# Table of elastic constant C33, elastic constant C11 and elastic constant C44, crystals that contain gallium

This table holds elastic constant C33, elastic constant C11 and elastic constant C44 for 10 crystals that contain gallium, all calculated in the unnamed plane-wave code at the r2SCAN+D3(BJ) level.

| crystal | structure | C33 (GPa) | C11 (GPa) | C44 (GPa) |
|---|---|---|---|---|
| Ba6GaN5 | P6_3/mcm | 109.16 | 89.2 | 6.24 |
| GaGeTe3 | P-31m | 28.78 | 86.2 | 6.45 |
| GaSe | R3m | 31.64 | 104.5 | 9.04 |
| Ga4TeSeS2 | P3m1 | 32.33 | 103.6 | 9.74 |
| Al3Ga2InAs6 | P31m | 157.75 | 135.9 | 34.07 |
| Al3Ga2InP6 | P31m | 185.35 | 160.5 | 39.94 |
| ScGaN2 | P3m1 | 208.21 | 270.7 | 58.07 |
| Al3Ga2InN6 | P31m | 380.78 | 353.1 | 94.61 |
| GaN | wurtzite | 406.81 | 367.7 | 98.19 |
| GaInN2 | R-3m | 452.21 | 377.0 | 117.28 |

Elastic constant C11 is highest for GaInN2, at 377.0 GPa, and lowest for GaGeTe3, at 86.2 GPa. Elastic constant C11 and elastic constant C44 tend to rise together: where elastic constant C11 is higher, elastic constant C44 is usually higher. An exception: Ba6GaN5 has a higher elastic constant C11 than GaGeTe3 (89.2 GPa, 86.2 GPa), while its elastic constant C44 of 6.24 GPa is lower than the 6.45 GPa of GaGeTe3. The series Al3Ga2InN6 353.1 GPa, Al3Ga2InP6 160.5 GPa, Al3Ga2InAs6 135.9 GPa shows elastic constant C11 decreasing at every step down the group.

Calculations of this kind leave open whether each crystal can be made. Some of them exist only on paper.